Worked example: ionisation energy, electron affinity and minimum direct gap of single layers

For 12 single layers, the ionisation energy, electron affinity and minimum direct gap are given in the following table. The values were obtained from calculations with r2SCAN+rVV10 in VASP 6.6.1. The crystal structures used here had been relaxed beforehand with a different method, r2SCAN.

| crystal | ionisation energy (eV) | electron affinity (eV) | minimum direct gap (eV) |
|---|---|---|---|
| CdMoSO6 | 9.133 | 5.83 | 3.319 |
| CdMoSeO6 | 8.873 | 5.13 | 3.814 |
| CdMoTeO6 | 8.340 | 4.76 | 3.666 |
| ScTeCl | 7.257 | 4.93 | 2.405 |
| CdI2 | 6.626 | 3.46 | 3.219 |
| Hf2Se3S | 6.096 | 4.96 | 1.141 |
| SnAsSe | 6.082 | 4.05 | 2.058 |
| PbAsSe | 5.998 | 5.03 | 0.974 |
| GeAsSe | 5.943 | 3.72 | 2.254 |
| W2SeS3 | 5.777 | 3.93 | 1.846 |
| Hf2TiSe6 | 5.744 | 5.36 | 0.380 |
| MoTeSe | 5.236 | 3.92 | 1.314 |

It can be seen that minimum direct gap and ionisation energy mostly rise together: the crystals with a larger minimum direct gap usually have a higher ionisation energy. Not all crystals follow the trend, as GeAsSe and Hf2Se3S show. The minimum direct gap is larger for GeAsSe (2.254 eV versus 1.141 eV), but the ionisation energy of GeAsSe, 5.943 eV, is lower than that of Hf2Se3S, 6.096 eV. When the mean minimum direct gap is taken separately, 3.505 eV is obtained for the 4 crystals that contain cadmium and 1.546 eV for the others.